The table below lists the substitution energy, density of states near the Fermi level, change in volume per atom and distance to the site's neighbours of 8 hafnium-doped crystals, as calculated with r2SCAN+rVV10 in the unnamed plane-wave code.

| crystal | crystal structure | defect | substitution energy (eV) | DOS within 0.4 eV of the Fermi level (states/eV per atom) | change in volume (%) | mean distance to neighbours (Å) |
|---|---|---|---|---|---|---|
| NiSi2 | fluorite | Hf-doped, cell of 24 atoms | 3.03 | 0.36 | 5.785 | 2.602 |
| Ti2Pd | I4/mmm | Hf-doped, cell of 27 atoms | 0.09 | 0.68 | 1.235 | 2.964 |
| TiSe | NiAs type | Hf-doped, cell of 36 atoms | 0.18 | 0.62 | 0.798 | 2.645 |
| Ti3Au | Pm-3n | Hf-doped, cell of 32 atoms | 0.24 | 0.98 | 0.978 | 2.983 |
| Co | fcc | Hf-doped, cell of 27 atoms | 0.44 | 0.76 | 3.195 | 2.574 |
| FeNi3 | Cu3Au type | Hf-doped, cell of 32 atoms | −0.59 | 0.57 | 2.331 | 2.565 |
| NbIr | P4/mmm | Hf-doped, cell of 32 atoms | −0.58 | 0.78 | 0.551 | 2.857 |
| La2Zn17 | R-3m | Hf-doped, cell of 38 atoms | 1.86 | 0.23 | −2.772 | 3.217 |

At the upper end of the range of changes in volume per atom stands Hf-doped NiSi2 with 5.785 %, and at the lower end Hf-doped La2Zn17 with −2.772 %. A larger change in volume per atom is usually accompanied by a smaller distance to the site's neighbours in this table. An exception is Hf-doped NiSi2 compared with Hf-doped FeNi3. Its change in volume per atom is larger: 5.785 % versus 2.331 %. Its distance to the site's neighbours is larger: 2.602 Å versus 2.565 Å. Each defect is taken to be neutral, and its energy is for atoms exchanged with the pure elements.